Calculations with PET-MAD-S 1.6 in UPET 0.3.1 have given us the longitudinal speed of sound, formation energy, maximum zone-centre phonon frequency without LO shift and Young's modulus of 14 crystals that contain indium, which are set out in the table below.

| crystal | structure | longitudinal speed of sound (km/s) | formation energy (eV/atom) | max. phonon at Γ, no LO shift (cm⁻¹) | Young's modulus (GPa) |
|---|---|---|---|---|---|
| Sc3InN4 | Pm-3m | 8.453 | -1.64 | 528.0 | 347 |
| Y6ScInN8 | C2/m | 7.119 | -1.76 | 579.5 | 266 |
| Al8GaInP10 | Cm | 7.020 | -0.67 | 463.5 | 114 |
| Sc2InF9 | Cmmm | 6.957 | -3.79 | 636.9 | 105 |
| ScAlIn2N4 | Cm | 6.666 | -0.88 | 663.8 | 167 |
| YIn2N3 | P-3m1 | 6.239 | -0.65 | 573.3 | 241 |
| Lu4AlGaIn4N10 | Pm | 5.784 | -0.93 | 621.5 | 247 |
| InTlPN | R3m | 4.139 | 0.28 | 443.8 | 83 |
| InCd2AgS4 | Pmn2_1 | 3.978 | -0.71 | 315.6 | 38 |
| In6Sb5As | Cm | 3.609 | -0.25 | 198.8 | 55 |
| InAg5 | R32 | 3.375 | -0.02 | 156.7 | 73 |
| LiIn3Sb2Te2 | P-4m2 | 3.205 | -0.51 | 316.6 | 41 |
| AlIn2Sb2N | C2/m | 3.097 | 0.11 | 1083.3 | 29 |
| BaIn3 | Cu3Au type | 2.970 | -0.36 | 117.0 | 48 |

There is a general tendency for the longitudinal speed of sound to be lower where the formation energy is higher, even if not every crystal follows it. Against this trend, InTlPN combines a higher formation energy than LiIn3Sb2Te2 (0.28 eV/atom versus -0.51 eV/atom) with a longitudinal speed of sound that is higher (4.139 km/s versus 3.205 km/s). Al8GaInP10 and Lu4AlGaIn4N10 form a further exception: Al8GaInP10 has the higher formation energy of the two (-0.67 eV/atom against -0.93 eV/atom), yet its longitudinal speed of sound of 7.020 km/s is higher than the 5.784 km/s of Lu4AlGaIn4N10. The highest formation energy in the table belongs to InTlPN (0.28 eV/atom), and the lowest to Sc2InF9 (-3.79 eV/atom).